Crystals that contain platinum and their density of states near the Fermi level, maximum atomic spin moment, Fermi velocity and degree of spin polarisation near the Fermi level

The table below lists the density of states near the Fermi level, maximum atomic spin moment, Fermi velocity and degree of spin polarisation near the Fermi level of 13 crystals that contain platinum, all calculated at the LDA level with VASP 6.6.1. All structures had been relaxed beforehand at the PBEsol level.

```
crystal	DOS within 0.2 eV of the Fermi level (states/eV per atom)	max. spin moment of an atom (μB)	mean Fermi velocity (×10⁵ m/s)	degree of spin polarisation (%)
CoPt2Rh (C2/m)	1.6	1.8	2.9	6.9
CrPtTe2 (P-3m1)	0.7	2.8	4.7	7.4
Fe3Pt (Cu3Au type)	1.4	2.4	2.6	14.1
FePt (P4/mmm)	0.7	2.8	4.6	23.7
Fe2NiPt (Pmm2)	1.0	2.5	2.7	24.8
Fe2NiPt (Pmmm)	0.8	2.6	3.4	25.6
CoNiPt2 (Pmmm)	1.3	1.8	3.0	34.4
Fe2PdPt (Pmmm)	0.7	2.8	4.1	41.8
AlCoNiPt (Pmmm)	1.1	1.1	2.3	45.0
FeNi2Pt (Pmmm)	1.2	2.7	2.5	46.2
FeCoNiPt (P2/m)	1.0	2.8	3.1	49.0
CoNiPt2 (Cmmm)	1.4	1.7	2.9	49.9
CoPt (WC type)	1.0	1.8	3.6	62.7
```

The degree of spin polarisation near the Fermi level ranges from 6.9 % for CoPt2Rh to 62.7 % for CoPt. As far as these crystals are concerned, the degree of spin polarisation near the Fermi level and the maximum atomic spin moment seem to vary independently. Although the degree of spin polarisation near the Fermi level of FeCoNiPt, 49.0 %, is close to that of CoNiPt2 (Cmmm), 49.9 %, their maximum atomic spin moments differ markedly, at 2.8 μB and 1.7 μB.